# Data brief: density of states near the Fermi level and Fermi velocity of crystals that contain tin

Using PW91 in FLEUR MaX-R8.1, the density of states near the Fermi level and Fermi velocity were calculated for 16 crystals that contain tin, and the results are tabulated below. The crystal structures had been relaxed beforehand with PBEsol. The mean atomic mass column follows directly from each formula and was not calculated.

| crystal | structure | DOS within 0.2 eV of the Fermi level (states/eV per atom) | mean Fermi velocity (×10⁵ m/s) | mean atomic mass (u) |
|---|---|---|---|---|
| Co2NiSn | F-43m | 1.54 | 1.76 | 73.8 |
| VNi2Sn | Heusler | 1.18 | 2.02 | 71.8 |
| Ni2WSn | Heusler | 1.10 | 2.74 | 105.0 |
| Pt3Sn | Cu3Au type | 0.29 | 3.16 | 176.0 |
| Fe3Sn | Fm-3m | 0.85 | 3.32 | 71.6 |
| Nb2SnS | Imm2 | 0.42 | 3.41 | 84.1 |
| SiSn | R-3m | 0.24 | 4.39 | 73.4 |
| MnNi2Sn | Heusler | 0.65 | 4.46 | 72.8 |
| CuPd2Sn | P-6m2 | 0.40 | 6.33 | 98.8 |
| ZnSnTe2 | R-3m | 0.32 | 7.74 | 109.8 |
| NiAg2Sn | F-43m | 0.42 | 8.02 | 98.3 |
| NaSn2 | I4/mmm | 0.48 | 8.26 | 86.8 |
| CuAgSn | I4mm | 0.28 | 10.54 | 96.7 |
| AuSn | NiAs type | 0.33 | 11.53 | 157.8 |
| Ag3Sn | Fm-3m | 0.22 | 11.55 | 110.6 |
| Cu3Sn | Fm-3m | 0.21 | 12.44 | 77.3 |

On the whole, the Fermi velocity falls as the density of states near the Fermi level rises. NaSn2 and Pt3Sn run against this: NaSn2 has the higher density of states near the Fermi level (0.48 states/eV per atom against 0.29 states/eV per atom), yet its Fermi velocity is higher, 8.26 ×10⁵ m/s against 3.16 ×10⁵ m/s.

Another exception is NiAg2Sn. Although it has a higher density of states near the Fermi level than SiSn (0.42 states/eV per atom compared with 0.24 states/eV per atom), its Fermi velocity of 8.02 ×10⁵ m/s is higher than the 4.39 ×10⁵ m/s found for SiSn. Values of density of states near the Fermi level range from 0.21 states/eV per atom for Cu3Sn to 1.54 states/eV per atom for Co2NiSn. Crystals that contain nickel (5 in the table) average 0.98 states/eV per atom in density of states near the Fermi level, and the rest 0.37 states/eV per atom.